The table lists Debye temperature and basal-plane lattice thermal conductivity at 300 K for 9 crystals that contain indium, calculated with PBEsol in VASP 6.6.1.

| crystal | structure | elastic Debye temperature (K) | basal-plane lattice thermal conductivity at 300 K (W/(m K)) |
|---|---|---|---|
| ScGaIn2N4 | R-3m | 561 | 4 |
| In5Sb3P2 | R3m | 216 | 9 |
| YInN2 | I4_1/amd | 515 | 9 |
| GaIn2Sb3 | I-4m2 | 208 | 10 |
| YSc2InN4 | P4mm | 645 | 11 |
| AlGa2In2Sb5 | R3m | 225 | 11 |
| AlGa2In2As5 | I-4m2 | 293 | 18 |
| InP | P4_2/mnm | 242 | 20 |
| In3P2N | I-4m2 | 302 | 26 |

Here the Debye temperature says little about the basal-plane lattice thermal conductivity at 300 K. The basal-plane lattice thermal conductivity at 300 K is highest for In3P2N (26 W/(m K)) and lowest for ScGaIn2N4 (4 W/(m K)).